Bismuth-doped crystals: distance to the site's neighbours and maximum atomic spin moment

The table lists distance to the site's neighbours and maximum atomic spin moment for 9 bismuth-doped crystals. All values were calculated with PBEsol in VASP.

| crystal | crystal structure | defect | mean distance to neighbours (Å) | max. spin moment of an atom (μB) |
|---|---|---|---|---|
| GeSnS4 | I-4 | Bi-doped, cell of 30 atoms | 2.5985 | 0.125 |
| TiTaO4 | Cmmm | Bi-doped, −1% biaxial strain in the (100) plane, cell of 24 atoms | 2.2305 | 0.125 |
| Si2GeN4 | Cc | Bi-doped, cell of 28 atoms | 2.1549 | 0.160 |
| Mg2TiSiO6 | R3 | Bi-doped, cell of 40 atoms | 2.1843 | 0.173 |
| SnSiO4 | P2_1 | Bi-doped, cell of 24 atoms | 2.2033 | 0.173 |
| ZrO2 | P4_2/nmc | Bi-doped, cell of 24 atoms | 2.2044 | 0.178 |
| Si3Ge3N8 | R3 | Bi-doped, cell of 28 atoms | 2.1922 | 0.183 |
| Si3N4 | P31c | Bi-doped, cell of 28 atoms | 2.1235 | 0.229 |
| CaCl2 | Pnnm | Bi-doped, cell of 24 atoms | 2.9127 | 0.440 |

There is no clear pattern between the maximum atomic spin moment and the distance to the site's neighbours in this data.